Table of minimum direct gap and effective hole mass for crystals that contain phosphorus

This table gives the minimum direct gap and effective hole mass of 9 crystals that contain phosphorus. The values are results of calculations with PBEsol in GPAW. The crystal structures had been relaxed beforehand with r2SCAN. The column for mean atomic mass is taken from the formula alone, not from the calculations.

```
crystal           minimum direct gap (eV)  mean atomic mass (u)  hole mass (mₑ)
GaInP2 (Pmn2_1)                      0.95                 61.62           0.168
Sc2BeP2S (P-6m2)                     1.07                 32.16           0.383
AlIn7P8 (P-42m)                      0.79                 67.41           0.152
B2PN (P-4m2)                         0.47                 16.65           0.272
Al2GaAsP2 (Imm2)                     1.57                 43.43           0.263
Ga3As2P (Cc)                         0.90                 65.00           0.123
Be2SiSnP4 (I-4)                      1.23                 36.09           0.257
Cd2SiSnP4 (I-4)                      1.09                 61.94           0.257
Al3SbAsP (Imm2)                      1.13                 51.43           0.239
```

An inverse trend is visible. Crystals with a higher mean atomic mass mostly show a smaller effective hole mass. Not every pair follows this. Cd2SiSnP4 has a mean atomic mass of 61.94 u, and Al3SbAsP one of 51.43 u. The effective hole mass of Cd2SiSnP4 is larger, however, at 0.257 mₑ compared with 0.239 mₑ. Of the crystals listed, 3 contain gallium. Their mean effective hole mass is 0.185 mₑ. The mean for the remainder is 0.260 mₑ. The effective hole mass spans a range from 0.123 mₑ for Ga3As2P to 0.383 mₑ for Sc2BeP2S.